The density and elastic constant C13 shown here for 9 crystals of space group R3 come from PET-OMAD-S calculations run in UPET 0.3.1.

| crystal | density (g/cm³) | C13 (GPa) |
|---|---|---|
| Co3PdSi4 | 7.24 | 151 |
| InAgAu4 | 16.01 | 117 |
| Ta3MoS6 | 8.12 | 117 |
| HfSi5C6 | 4.86 | 93 |
| MgZnSn2O6 | 6.17 | 90 |
| Li2ZrMoO6 | 4.64 | 63 |
| Li7TaO6 | 4.22 | 62 |
| Zn6TeSe5 | 5.44 | 34 |
| Mg6TeSe5 | 3.39 | 31 |

InAgAu4 comes out on top for density with 16.01 g/cm³, while Mg6TeSe5 sits at the bottom with 3.39 g/cm³. There is a general tendency here: the density is mostly higher where the elastic constant C13 is higher. Li2ZrMoO6 and Zn6TeSe5 go against the trend. With 63 GPa against 34 GPa, Li2ZrMoO6 has the higher elastic constant C13, yet its density of 4.64 g/cm³ is lower than the 5.44 g/cm³ of Zn6TeSe5.